Results for crystals that contain palladium: Poisson's ratio and volume per atom

For each of 9 crystals that contain palladium, the table gives the Poisson's ratio and volume per atom as calculated with PBEsol in VASP.

| crystal | structure | Poisson's ratio | volume per atom (Å³) |
|---|---|---|---|
| Pd3PtAs8 | R-3 | 0.2868 | 17.9 |
| ScPdSb | half-Heusler | 0.3009 | 20.8 |
| AlPd | P2_13 | 0.3123 | 14.3 |
| Cs2Pd3S4 | Fmmm | 0.3155 | 25.9 |
| CsRb3Pd2C4 | Cm | 0.3185 | 26.5 |
| Cs3RbPd2C4 | Cm | 0.3228 | 27.8 |
| ZnPd3 | Cmmm | 0.3569 | 14.2 |
| Ag3Pd3Sn2 | Pmm2 | 0.3888 | 16.7 |
| PdSe | rock salt | 0.4112 | 17.6 |

I see no clear connection between the Poisson's ratio and the volume per atom of these crystals. The mean volume per atom is 26.7 Å³ for the 3 crystals that contain caesium and 16.9 Å³ for all other crystals in the table. A pair with almost equal Poisson's ratio is AlPd and Cs2Pd3S4, at 0.3123 and 0.3155. Their volume per atom differs clearly, at 14.3 Å³ and 25.9 Å³.